# Density of states near the Fermi level and defect formation energy across point defects in crystals that contain arsenic

For 7 point defects in crystals that contain arsenic I calculated the density of states near the Fermi level and defect formation energy with PBE+D3(BJ), using GPAW. The results are in the table below.

| crystal | crystal structure | defect | DOS within 0.4 eV of the Fermi level (states/eV per atom) | defect formation energy (eV) |
|---|---|---|---|---|
| As | Cmce | As interstitial, cell of 25 atoms | 0.26 | 2.18 |
| As4P | Cm | As vacancy (site 4 of 8), cell of 29 atoms | 0.27 | 1.79 |
| PdAs2 | I4/mmm | As interstitial, cell of 28 atoms | 0.40 | 1.26 |
| NbAs2 | I4/mmm | Nb vacancy, cell of 26 atoms | 0.44 | 2.63 |
| PtAs2 | P-3m1 | As-on-Pt antisite, cell of 27 atoms | 0.45 | 0.34 |
| ZrTiAs2Br2 | P2/m | Ti vacancy, cell of 23 atoms | 0.45 | 1.45 |
| MoAs2 | I4/mmm | As vacancy, cell of 26 atoms | 0.58 | −1.39 |

The highest density of states near the Fermi level in the table belongs to the As vacancy in MoAs2 (0.58 states/eV per atom), the lowest to the As interstitial in As (0.26 states/eV per atom). Where the defect formation energy is higher, the density of states near the Fermi level is usually lower. The Nb vacancy in NbAs2 does not fit the trend. Compared with the As vacancy in As4P, its defect formation energy is higher (2.63 eV against 1.79 eV), while its density of states near the Fermi level is higher (0.44 states/eV per atom against 0.27 states/eV per atom).

Defect energies are for neutral defects, with atoms exchanged with the pure elements.